Films with (10-10) faces: calculated work function, density of states near the Fermi level and net spin moment per atom

This table covers 7 films with (10-10) faces. The columns give work function, density of states near the Fermi level and net spin moment per atom, calculated with PBE using SIESTA. The crystal structures were relaxed beforehand with PBEsol.

| crystal | crystal structure | film | work function (eV) | DOS within 0.2 eV of the Fermi level (states/eV per atom) | net moment per atom (μB) |
|---|---|---|---|---|---|
| CrFeTe2(10-10) | P-3m1 | 10.4 Å | 4.38 | 0.916 | 1.15 |
| FeNi(10-10) | R-3m | 4.3 Å | 4.23 | 1.095 | 1.78 |
| CoPd(10-10) | R-3m | 6.1 Å | 4.64 | 1.186 | 1.12 |
| AlCo(10-10) | R-3m | 3.9 Å | 4.00 | 1.036 | 0.44 |
| FeSb(10-10) | NiAs type | 13.7 Å | 4.38 | 1.123 | 0.77 |
| MnCrTe2(10-10) | P-3m1 | 7.1 Å | 4.35 | 0.593 | 1.90 |
| FeCo(10-10) | R-3m | 3.6 Å | 4.18 | 1.144 | 2.29 |

Knowing the work function of a crystal here says little about its density of states near the Fermi level.